# Computed surface energy and minimum direct gap of films with (110) faces

The table lists the surface energy and minimum direct gap of 9 films with (110) faces, calculated with PBE in the unnamed code.

```
crystal      crystal structure    film  surface energy (J/m²)  minimum direct gap (eV)
GaP(110)           zinc blende   7.8 Å                   0.74                    1.863
SnSeS(110)                Imma  13.5 Å                   0.24                    0.484
CsAu(110)            CsCl type   6.2 Å                   0.12                    1.957
ZnTe(110)          zinc blende   6.6 Å                   0.26                    1.782
NaLaO2(110)           I4_1/amd   8.5 Å                   1.15                    1.709
RbAu(110)            CsCl type  17.8 Å                   0.15                    0.744
GeO2(110)               rutile   6.3 Å                   0.60                    1.746
Si2GeC(110)             Pmc2_1  15.1 Å                   0.50                    0.706
CdTe(110)          zinc blende   9.4 Å                   0.20                    1.387
```

The data give no clear connection between surface energy and minimum direct gap. Across the table, CsAu(110) is at the top end of the minimum direct gap range with 1.957 eV, and SnSeS(110) is at the bottom end with 0.484 eV.